This table holds 12 crystals that contain antimony. Each row gives the elastic constant C11 and Young's modulus, calculated with PET-OMat-S in UPET 0.3.1.

```
crystal        structure  C11 (GPa)  Young's modulus (GPa)
SnPbSbN             P3m1      78.77                     22
In5Sb3N2             R3m      45.48                     29
AlGa2InSb4         P-4m2      76.75                     61
VCo2MoSb4          P-6m2     166.74                    149
Y2Pd2BiSb            R3m     139.60                    106
GaInSbAs             R3m      86.51                     66
Ga5Sb2As2P           R3m     102.07                     83
CaCu4Sb12           Im-3      89.60                     41
GaIn5Sb6            P3m1      65.01                     49
YbNiSb      half-Heusler     188.41                    151
ScMn2Sb2           P-3m1      70.15                     41
Ga6BSb4As3           R3m      99.94                     83
```

The elastic constant C11 of YbNiSb is 188.41 GPa. This is the highest value here. The lowest value belongs to In5Sb3N2, at 45.48 GPa. The table shows a trend. The elastic constant C11 is usually higher in crystals whose Young's modulus is higher.

An exception is GaIn5Sb6 against SnPbSbN: GaIn5Sb6 has the higher Young's modulus of the two (49 GPa against 22 GPa), yet its elastic constant C11 of 65.01 GPa is lower than that of SnPbSbN (78.77 GPa). The 4 crystals that contain indium have a mean elastic constant C11 of 68.44 GPa. The others have a mean of 116.91 GPa.